### Calculation results for films that contain sulfur, band gap, surface energy, electron affinity and mean nearest-neighbour distance

The table lists the band gap, surface energy, electron affinity and mean nearest-neighbour distance of 18 films that contain sulfur. All values were calculated with r2SCAN in VASP.

| crystal | crystal structure | film | band gap (eV) | surface energy (J/m²) | electron affinity (eV) | mean nearest-neighbour distance (Å) |
|---|---|---|---|---|---|---|
| HgS(110) | zinc blende | 22.9 Å | 0.3 | 0.2 | 5.41 | 2.528 |
| CdS(10-10) | NiAs type | 9.9 Å | 1.1 | 0.6 | 4.90 | 2.689 |
| CdHgSeS(11-20) | P3m1 | 8.5 Å | 1.5 | 0.2 | 4.49 | 2.530 |
| CdHgS2(100) | Pmn2_1 | 8.5 Å | 1.7 | 0.3 | 4.44 | 2.492 |
| MgPb3S4(10-10) | R-3m | 5.8 Å | 0.5 | 0.5 | 4.37 | 2.585 |
| InAgS2(110) | I-42d | 6.3 Å | 1.9 | 0.5 | 4.18 | 2.432 |
| Cd5Se2S3(100) | I-4m2 | 6.3 Å | 1.9 | 0.4 | 3.98 | 2.531 |
| AgGaS2(110) | I-42d | 6.1 Å | 2.4 | 0.5 | 3.81 | 2.283 |
| GeSnSeS(11-20) | R3m | 4.0 Å | 1.4 | 0.2 | 3.67 | 2.540 |
| CdPbSeS(11-20) | P3m1 | 6.1 Å | 1.4 | 0.4 | 3.64 | 2.610 |
| Cd3TeSeS(100) | Imm2 | 4.4 Å | 2.0 | 0.3 | 3.59 | 2.559 |
| MgBeHgS3(11-20) | P3m1 | 5.8 Å | 2.5 | 0.3 | 3.57 | 2.235 |
| MgZn4S5(11-20) | R3m | 5.8 Å | 3.3 | 0.6 | 3.09 | 2.285 |
| K2S3(100) | Cmc2_1 | 3.6 Å | 2.3 | 0.3 | 2.65 | 2.453 |
| BeS(10-10) | wurtzite | 8.9 Å | 4.1 | 0.6 | 2.60 | 2.038 |
| KCSN(010) | Pbcm | 16.4 Å | 4.6 | 0.2 | 1.56 | 1.720 |
| CaSO4(100) | Cmcm | 7.0 Å | 6.5 | 0.3 | 1.35 | 1.619 |
| CsCSN(100) | Pnma | 15.9 Å | 4.8 | 0.1 | 0.91 | 1.791 |

Where the band gap is larger, the electron affinity is mostly smaller. InAgS2(110) and CdPbSeS(11-20) break the tendency. With 1.9 eV, the band gap of InAgS2(110) is larger than the 1.4 eV of CdPbSeS(11-20). Its electron affinity, 4.18 eV, is larger than the 3.64 eV of CdPbSeS(11-20). The tendency fails for CdHgS2(100) and GeSnSeS(11-20) too. With 1.7 eV against 1.4 eV, CdHgS2(100) has the larger band gap. Its electron affinity, 4.44 eV, is larger than the 3.67 eV found for GeSnSeS(11-20). The band gap ranges from 0.3 eV for HgS(110) to 6.5 eV for CaSO4(100).